Data for crystals of space group R-3m: product of resistivity and mean free path and Young's modulus

In the table below, 11 crystals of space group R-3m are listed together with their product of resistivity and mean free path and Young's modulus, which were calculated with r2SCAN using the unnamed plane-wave code.

```
crystal  resistivity × mean free path (×10⁻¹⁶ Ω m²)  Young's modulus (GPa)
Ta2Nb3                                         5.75                 141.05
AuPt                                           8.22                 131.72
Ta2Re3                                         9.21                 402.57
HfNbB2                                         9.64                 310.22
Ta2Mo3                                         9.79                 271.83
AlGaAu                                        10.11                  90.02
ZrTaC2                                        10.54                 502.19
TiTaSi2                                       11.80                 142.07
In2SbP                                        12.31                  70.25
Mg2Ni3B                                       13.40                 210.58
ZrMoSi2                                       15.71                 142.83
```

No consistent connection is found between the Young's modulus and the product of resistivity and mean free path of the crystals listed. ZrTaC2 is found to have the highest Young's modulus in the table (502.19 GPa), while In2SbP has the lowest (70.25 GPa).